**Computed volume per atom, minimum direct gap and density of crystals that contain tellurium**

The table below lists the volume per atom, minimum direct gap and density of 7 crystals that contain tellurium. I calculated all values with rVV10 in the unnamed code.

| crystal | structure | volume per atom (Å³) | minimum direct gap (eV) | density (g/cm³) |
|---|---|---|---|---|
| Bi2Te3 | R-3m | 36.1 | 0.23 | 7.360 |
| Te2C | Cmce | 32.9 | 0.55 | 4.495 |
| Te2C | Pbcn | 33.7 | 0.67 | 4.392 |
| Sn4TeS7 | P3m1 | 25.0 | 0.72 | 4.577 |
| MoTe2 | P6_3/mmc | 26.6 | 0.94 | 7.309 |
| Te2C | R-3c | 33.4 | 0.95 | 4.432 |
| Te2C | Pa-3 | 34.8 | 1.15 | 4.254 |

I find the largest volume per atom for Bi2Te3, 36.1 Å³, and the smallest for Sn4TeS7, 25.0 Å³. As far as this table goes, the volume per atom does not follow the density in any recognisable way. To get a density in g/cm³, I take the mean atomic mass in u, divide it by the volume per atom in Å³, and multiply by 1.6605. I find almost the same density for Te2C (Cmce) and Sn4TeS7, 4.495 g/cm³ against 4.577 g/cm³, while the volume per atom differs clearly: 32.9 Å³ against 25.0 Å³. Of the crystals in the table, 4 contain carbon. Their mean volume per atom is 33.7 Å³, while the others average 29.2 Å³.